### Films with (100) faces and their calculated electron affinity and band gap

Listed below are the calculated electron affinity and band gap of 10 films with (100) faces. The calculations were done with HSE06@PBE in GPAW. The geometries entering these calculations come from a prior relaxation with PBEsol.

| crystal | crystal structure | film | electron affinity (eV) | band gap (eV) |
|---|---|---|---|---|
| HfSiO4(100) | P4/nbm | 5.0 Å | 2.41 | 6.339 |
| ZrHfO4(100) | Pmmn | 7.1 Å | 1.60 | 5.413 |
| YTaO4(100) | P2_1 | 15.3 Å | 3.20 | 4.788 |
| PbCl2(100) | Pnma | 7.5 Å | 2.64 | 3.759 |
| Ba2CaB2O6(100) | C2/m | 4.2 Å | 1.19 | 3.731 |
| InHO2(100) | Pmn2_1 | 6.6 Å | 4.66 | 3.389 |
| NaInTeSe(100) | C2/m | 8.0 Å | 3.66 | 2.633 |
| Zn3Te2Se(100) | Imm2 | 6.3 Å | 3.41 | 2.480 |
| Al2InAsP2(100) | Imm2 | 8.0 Å | 3.83 | 2.031 |
| ZnPbPF(100) | P4/nmm | 5.9 Å | 3.87 | 1.371 |

The band gap ranges from 1.371 eV for ZnPbPF(100) to 6.339 eV for HfSiO4(100). Looking down the table, one sees that the electron affinity mostly runs opposite to the band gap: crystals with a larger band gap usually have a smaller electron affinity. HfSiO4(100) is an exception to this trend: its band gap is larger than that of Ba2CaB2O6(100) (6.339 eV against 3.731 eV), yet its electron affinity is larger (2.41 eV against 1.19 eV). The mean band gap is 4.732 eV for the 5 crystals that contain oxygen and 2.455 eV for all other entries.